## The band gaps of crystals that contain strontium

For 20 crystals that contain strontium, the band gaps were calculated with LDA using GPAW, and the results are collected in the following table. The atomic positions and cell shapes were optimized in advance with another method, PBEsol. Unlike the other columns, the mean atomic mass is not calculated but is fixed by the chemical formula.

| crystal | mean atomic mass (u) | band gap (eV) |
|---|---|---|
| SrLi2SiO4 (P3_121) | 24.2 | 4.647 |
| SrTiO3 (Amm2) | 36.7 | 1.857 |
| Sr2ScNbO6 (Pmm2) | 40.9 | 1.377 |
| Ba2SrTi3O9 (P4/mmm) | 43.3 | 1.745 |
| Sr3HfTi2O9 (P-3m1) | 45.4 | 2.196 |
| Sr2TaGaO6 (P4/mbm) | 52.2 | 1.597 |
| Sr2TiBiO6 (P4/mmm) | 52.8 | 0.000 |
| BaSrGe2S6 (P-6m2) | 56.3 | 0.000 |
| SrCaHf2O6 (P4/mmm) | 58.1 | 3.592 |
| Ba2SrSi6 (P-3m1) | 59.0 | 0.000 |
| Sr2BiSbO6 (C2/m) | 60.2 | 1.949 |
| Sr2Fe4P3Br3 (Amm2) | 60.9 | 0.000 |
| CsSrCl3 (Cm) | 65.4 | 4.716 |
| BaSrSn2S6 (P-6m2) | 65.5 | 0.000 |
| SrHf2SnO6 (P4/mmm) | 65.9 | 2.978 |
| SrGaSnH (P3m1) | 69.3 | 0.438 |
| Ba2SrHf3O9 (P4/mmm) | 69.4 | 3.500 |
| BaSrHf2S6 (P-6m2) | 77.4 | 0.000 |
| SrHfFe4Ge4 (C2/m) | 78.0 | 0.000 |
| BaSrI2F2 (P2_1/m) | 86.1 | 3.781 |

Sorting the crystals by band gap reveals no consistent pattern in their mean atomic mass. The mean band gap is 0.000 eV among the 3 crystals that contain sulfur and 2.022 eV among those that do not. Little separates SrLi2SiO4 and CsSrCl3 in band gap (4.647 eV and 4.716 eV), but their mean atomic mass clearly differs, at 24.2 u and 65.4 u respectively. Band gaps from LDA tend to be smaller than measured band gaps.